Crystals of space group C222: lattice parameter b, lattice parameter a, band gap and formation energy

We now look at 7 crystals of space group C222. Their lattice parameter b, lattice parameter a, band gap and formation energy, as given below, come from r2SCAN+D3(BJ)-ATM calculations carried out in the unnamed plane-wave code.

| crystal | b (Å) | a (Å) | band gap (eV) | formation energy (eV/atom) |
|---|---|---|---|---|
| W2MoGe6 | 8.30 | 4.79 | 0.000 | 0.09 |
| Si2CO6 | 8.09 | 4.87 | 6.699 | −2.25 |
| ZrTi2NbSi6Ge2 | 8.69 | 4.91 | 0.000 | −0.51 |
| Ge2CO6 | 8.47 | 5.02 | 4.301 | −1.36 |
| Sn2CO6 | 9.01 | 5.39 | 2.394 | −1.16 |
| HfSn3O8 | 10.36 | 5.63 | 3.210 | −2.30 |
| Zr3HfO8 | 10.63 | 5.66 | 4.586 | −3.73 |

The lattice parameter a ranges from 4.79 Å for W2MoGe6 up to 5.66 Å for Zr3HfO8. Crystals with a larger lattice parameter b mostly have a larger lattice parameter a as well, although this is a tendency rather than a strict rule.

Compare W2MoGe6 with Si2CO6. Although the lattice parameter b of W2MoGe6 (8.30 Å) is larger than that of Si2CO6 (8.09 Å), the lattice parameter a of W2MoGe6 (4.79 Å) is smaller than that of Si2CO6 (4.87 Å). If we separate out the 3 crystals that contain germanium, their lattice parameter a averages 4.91 Å. For the rest, the average is 5.39 Å.